### Films with (11-20) faces: minimum direct gap and surface energy relative to the bulk and H2

We calculate the minimum direct gap and surface energy relative to the bulk and H2 of 9 films with (11-20) faces with PBE, running GPAW, and collect the results in this table.

```
crystal	crystal structure	film	minimum direct gap (eV)	surface energy against bulk and H2 (J/m²)
SiC(11-20)	wurtzite	6.2 Å, H-capped	3.4	-0.044
Si5Ge(11-20)	P3m1	5.9 Å, H-capped	1.5	0.152
Si3GeSn2(11-20)	P3m1	6.3 Å, H-capped	1.5	0.216
SiGe4Sn(11-20)	P3m1	6.2 Å, H-capped	1.5	0.271
SiGe(11-20)	R-3m	6.0 Å, H-capped	1.4	0.230
SiGe3(11-20)	P3m1	12.0 Å, H-capped	1.0	0.298
Si3Sn(11-20)	R3m	12.2 Å, H-capped	0.9	0.076
Ge3Sn(11-20)	R3m	8.5 Å, H-capped	0.7	0.348
Ge(11-20)	P6_3/mmc	16.2 Å, H-capped	0.5	0.378
```

- SiC(11-20) has the largest minimum direct gap in the table, at 3.4 eV, and Ge(11-20) has the smallest, at 0.5 eV.
- The data show a tendency for the surface energy relative to the bulk and H2 to fall as the minimum direct gap rises, so crystals with a larger minimum direct gap mostly show a lower surface energy relative to the bulk and H2.
- SiGe4Sn(11-20) breaks the pattern relative to Si3Sn(11-20). Its minimum direct gap is larger (1.5 eV against 0.9 eV), while its surface energy relative to the bulk and H2 is higher (0.271 J/m² against 0.076 J/m²).